### Exercise: substitution energy, distance to the site's neighbours and change in volume per atom for a set of germanium-doped crystals

The table below lists the substitution energy, distance to the site's neighbours and change in volume per atom of 13 germanium-doped crystals, all calculated with PBE+D3(BJ) in the unnamed plane-wave code.

```
crystal      crystal structure                                                                defect  substitution energy (eV)  mean distance to neighbours (Å)  change in volume (%)
GaS                       R-3m  Ge-doped, +2.4% biaxial strain in the (0001) plane, cell of 28 atoms                       1.8                           2.4801                 0.164
Al4Se3S                   P3m1                                            Ge-doped, cell of 32 atoms                       1.5                           2.4981                −1.218
Ga8Se7S                     Cm                                            Ge-doped, cell of 32 atoms                       1.6                           2.5026                 0.808
As                        Cmce                                            Ge-doped, cell of 24 atoms                       0.4                           2.5280                −0.658
AlGaIn2Se3S               P3m1                                            Ge-doped, cell of 32 atoms                       1.6                           2.5886                 1.157
GaIn2Se3                    P1                                            Ge-doped, cell of 36 atoms                       1.4                           2.5978                 0.346
Al4TeSeS2                 P3m1                                            Ge-doped, cell of 32 atoms                       0.9                           2.5996                −1.189
Ga4Te2SeS                 P3m1                                            Ge-doped, cell of 32 atoms                       1.1                           2.6182                 0.134
InSe                       R3m                                            Ge-doped, cell of 28 atoms                       1.3                           2.6323                −0.606
Al3Tl3TeSe5                 Cm                                            Ge-doped, cell of 36 atoms                       1.3                           2.7101                 0.266
GaIn3Te2Se2               P3m1                                            Ge-doped, cell of 32 atoms                       1.0                           2.7406                −0.701
As2Te3                    C2/m                                            Ge-doped, cell of 30 atoms                       0.1                           2.8863                −0.499
BiSbTe2Se                   Cm                                            Ge-doped, cell of 30 atoms                       0.5                           2.9608                −2.280
```

As a general tendency, where the substitution energy is higher, the distance to the site's neighbours is smaller. Compare Ge-doped Al3Tl3TeSe5 with Ge-doped As: Ge-doped Al3Tl3TeSe5 has the higher substitution energy, 1.3 eV as against 0.4 eV, and yet its distance to the site's neighbours (2.7101 Å) is larger than that of Ge-doped As (2.5280 Å).

The defects are neutral, and their energies are for atoms exchanged with the pure elements.